## Mean nearest-neighbour distance and band gap across crystals of space group I4mm that contain oxygen

We calculated the mean nearest-neighbour distance and band gap for 9 crystals of space group I4mm that contain oxygen, using PBE+D3(BJ) in VASP, and collected the results in the table that follows. Unlike the other columns, the mean atomic mass follows from the formula alone.

```
crystal    mean atomic mass (u)  mean nearest-neighbour distance (Å)  band gap (eV)
ZnSnO2                    54.02                                2.108           1.16
CdSnO2                    65.78                                2.182           0.66
YBiTeO2                   91.50                                2.493           0.92
SnPb3O4                  100.54                                2.265           0.83
CaZnSn2O4                 50.86                                2.091           1.59
MgSn2PbO4                 66.62                                2.097           1.69
ZrGePb2O6                 67.42                                2.082           2.62
ZnPb3O4                   93.87                                2.143           1.70
Ca3NbAsO7                 33.34                                2.046           0.00
```

- Looking across the table, a larger mean nearest-neighbour distance tends to come with a higher mean atomic mass.
- An exception is ZnSnO2: its mean nearest-neighbour distance is larger than that of ZrGePb2O6 (2.108 Å against 2.082 Å), yet its mean atomic mass is lower (54.02 u against 67.42 u).
- Of all the crystals here, the mean nearest-neighbour distance is largest for YBiTeO2 (2.493 Å) and smallest for Ca3NbAsO7 (2.046 Å).

Usually the band gaps that PBE+D3(BJ) gives are smaller than the measured gaps.